Table of transverse speed of sound and elastic constant C33 for crystals of space group R-3m

This table covers 14 crystals of space group R-3m. Listed are transverse speed of sound and elastic constant C33, calculated at the PBEsol level with the unnamed plane-wave code. Mean atomic mass comes directly from the chemical formula, not from the calculations.

| crystal | transverse speed of sound (km/s) | C33 (GPa) | mean atomic mass (u) |
|---|---|---|---|
| MgAl | 3.309 | 98 | 25.64 |
| YSc4N5 | 5.648 | 416 | 33.88 |
| Mg3ZnSn2O8 | 3.417 | 273 | 35.98 |
| Y3AlN4 | 4.205 | 364 | 43.72 |
| Sc2SeS | 3.328 | 152 | 50.24 |
| YZrN2 | 4.848 | 414 | 52.04 |
| Ti3Co4Cu | 2.237 | 324 | 55.36 |
| TaAlC2 | 4.002 | 468 | 57.99 |
| Y2Ni3S2 | 2.654 | 139 | 59.72 |
| ZrMoSi2 | 2.697 | 169 | 60.84 |
| MgSn2P2 | 2.516 | 80 | 64.73 |
| CuBiO2 | 1.605 | 201 | 76.13 |
| Ir3Sn2S2 | 2.375 | 235 | 125.46 |
| Pt4GeTe5 | 1.864 | 134 | 149.09 |

Values of transverse speed of sound range from 1.605 km/s for CuBiO2 to 5.648 km/s for YSc4N5. The table shows a tendency for mean atomic mass to be lower where transverse speed of sound is higher. YZrN2 and MgAl run against this tendency. YZrN2 has the higher transverse speed of sound, 4.848 km/s against 3.309 km/s, yet its mean atomic mass is higher: 52.04 u against 25.64 u.